### Computed change in volume per atom and substitution energy for a set of bismuth-doped crystals

This section collects the change in volume per atom and substitution energy of 18 bismuth-doped crystals. Every value was obtained from PBEsol calculations carried out in the unnamed plane-wave code.

| crystal | crystal structure | defect | change in volume (%) | substitution energy (eV) |
|---|---|---|---|---|
| TiTaCN | R3m | Bi-doped, cell of 52 atoms | 2.54 | 8.61 |
| MgSe | rock salt | Bi-doped, cell of 54 atoms | 1.47 | 3.77 |
| Ru4Si3Ge | R3 | Bi-doped, cell of 32 atoms | 3.17 | 3.66 |
| BaNbS3 | P6_3/mmc | Bi-doped, cell of 30 atoms | 4.97 | 3.04 |
| MgGeP2 | I-42d | Bi-doped, cell of 40 atoms | 1.16 | 2.83 |
| Cu2SiS3 | Cc | Bi-doped, cell of 36 atoms | 3.50 | 1.92 |
| BeCdGe2As4 | I-4 | Bi-doped, cell of 40 atoms | 2.18 | 1.88 |
| Ti2TaNbRu4 | P4/mmm | Bi-doped, cell of 32 atoms | 1.02 | 1.78 |
| Y2CdS4 | spinel | Bi-doped, cell of 28 atoms | 1.96 | 1.68 |
| InP | zinc blende | Bi-doped, cell of 32 atoms | 1.90 | 1.68 |
| SiGe | P-6m2 | Bi-doped, +0.8% biaxial strain in the (0001) plane, cell of 36 atoms | 0.83 | 1.33 |
| Mg2Si2AsP3 | C2 | Bi-doped, cell of 64 atoms | 0.93 | 1.29 |
| Si | Ia-3 | Bi-doped, cell of 64 atoms | 1.01 | 1.26 |
| Si3Sn | P2_1/m | Bi-doped, cell of 32 atoms | 0.70 | 0.81 |
| Pb5TeSeS3 | R3m | Bi-doped, cell of 40 atoms | −0.07 | 0.77 |
| Nb3Sn | Pm-3n | Bi-doped, cell of 32 atoms | 0.40 | 0.74 |
| Ga4GeSb2Se | I-42m | Bi-doped, cell of 40 atoms | 0.56 | 0.45 |
| As | R-3m | Bi-doped, cell of 32 atoms | 2.41 | 0.34 |

In these crystals, a larger change in volume per atom generally goes along with a higher substitution energy. The trend does not hold for every pair. For Bi-doped As the change in volume per atom is 2.41 %, larger than the 0.83 % of Bi-doped SiGe, but the substitution energy of Bi-doped As is 0.34 eV, which is lower than the 1.33 eV found for Bi-doped SiGe. Bi-doped Cu2SiS3 and Bi-doped MgSe also go against the tendency. Although the change in volume per atom of Bi-doped Cu2SiS3 is larger (3.50 % compared with 1.47 % for Bi-doped MgSe), its substitution energy of 1.92 eV is lower than the 3.77 eV found for Bi-doped MgSe. Defect energies are stated for neutral defects, with atoms exchanged with the pure elements.